**Electron affinity, ionisation energy and band gap of films with (11-20) faces**

The table holds calculated electron affinity, ionisation energy and band gap. It covers 12 films with (11-20) faces. The calculations used revTPSS in VASP. The atomic positions and cells were relaxed with r2SCAN before this step.

| crystal | crystal structure | film | electron affinity (eV) | ionisation energy (eV) | band gap (eV) |
|---|---|---|---|---|---|
| MgSe(11-20) | wurtzite | 6.3 Å | 3.0 | 6.08 | 3.1 |
| InSb(11-20) | wurtzite | 6.9 Å | 4.2 | 4.96 | 0.8 |
| MgHgTe2(11-20) | R3m | 9.2 Å | 4.0 | 5.43 | 1.5 |
| AlInSbP(11-20) | R3m | 10.7 Å | 4.2 | 5.05 | 0.8 |
| B3SbAs2(11-20) | P3m1 | 3.5 Å | 4.1 | 5.21 | 1.1 |
| ScAl2InN4(11-20) | P3m1 | 8.3 Å | 3.1 | 4.68 | 1.5 |
| Al4SbAsP2(11-20) | R3m | 10.1 Å | 4.6 | 5.02 | 0.5 |
| Al3In2P5(11-20) | R3m | 4.0 Å | 3.6 | 5.82 | 2.2 |
| AlP(11-20) | wurtzite | 11.6 Å | 3.9 | 5.79 | 1.9 |
| Sn3TeSe2(11-20) | P-3m1 | 8.7 Å | 3.8 | 4.55 | 0.8 |
| LiBC(11-20) | P6_3/mmc | 6.9 Å | 3.3 | 4.44 | 1.2 |
| AgHF2(11-20) | R-3m | 7.4 Å | 3.9 | 5.93 | 2.0 |

There is a positive tendency. Where the band gap is larger, the ionisation energy is mostly higher too. An exception: LiBC(11-20) has a larger band gap than Al4SbAsP2(11-20) (1.2 eV against 0.5 eV). Its ionisation energy is lower all the same (4.44 eV against 5.02 eV).